# Point defects in crystals that contain yttrium: distance to the site's neighbours and change in volume per atom

In the following table, 16 point defects in crystals that contain yttrium are compared by their distance to the site's neighbours and change in volume per atom. These values come from calculations with PBE in VASP 6.6.1.

\begin{tabular}{lrrrr}
\hline
crystal & crystal structure & defect & mean distance to neighbours (Å) & change in volume (\%) \\
\hline
Ba2YCu3O7 & Pmmm & 7.14\% Cl & 2.321 & 15.66 \\
YNbSi2O8 & I-4m2 & 12.5\% Ga & 1.829 & 1.83 \\
Y3Pd4 & R-3 & 12.5\% Au & 3.013 & 1.11 \\
YRh2 & cubic Laves & 12.5\% La & 3.198 & 0.90 \\
YSc2Al2N5 & R3m & 6.67\% C & 2.322 & 0.75 \\
YScGaN3 & P3m1 & C-doped, −3\% biaxial strain in the (0001) plane, cell of 24 atoms & 2.263 & 0.49 \\
YNi2B2C & I4/mmm & 10\% Mn & 2.038 & 0.19 \\
YSc5N6 & C2/m & Zr-doped, cell of 36 atoms & 2.254 & 0.03 \\
YAgO2 & P6\_3/mmc & Mg-doped, +1.2\% biaxial strain in the (0001) plane, cell of 32 atoms & 1.943 & -0.13 \\
YZn5 & P6/mmm & 16.7\% Lu & 3.268 & -0.40 \\
YF3 & ReO3 type & Hf-doped, cell of 32 atoms & 2.091 & -1.51 \\
Y3TaO7 & Cmcm & 16.7\% Zr & 2.323 & -2.59 \\
YScN2 & C2/m & 12.5\% Ti & 2.240 & -2.69 \\
KYF4 & R-3m & Na-doped, cell of 24 atoms & 2.486 & -3.17 \\
Y2MgSe4 & spinel & 25\% Hf & 2.732 & -3.60 \\
La5YO9 & P3m1 & 20\% Zr & 2.352 & -5.15 \\
\hline
\end{tabular}

Among these crystals, the change in volume per atom is largest for Ba2YCu3O7 with 7.14% Cl (15.66 %) and smallest for La5YO9 with 20% Zr (-5.15 %). In this table, there is no clear relation between the distance to the site's neighbours and the change in volume per atom. Ba2YCu3O7 with 7.14% Cl and Y3TaO7 with 16.7% Zr have nearly the same distance to the site's neighbours (2.321 Å and 2.323 Å), but their change in volume per atom is clearly different, 15.66 % for Ba2YCu3O7 with 7.14% Cl and -2.59 % for Y3TaO7 with 16.7% Zr.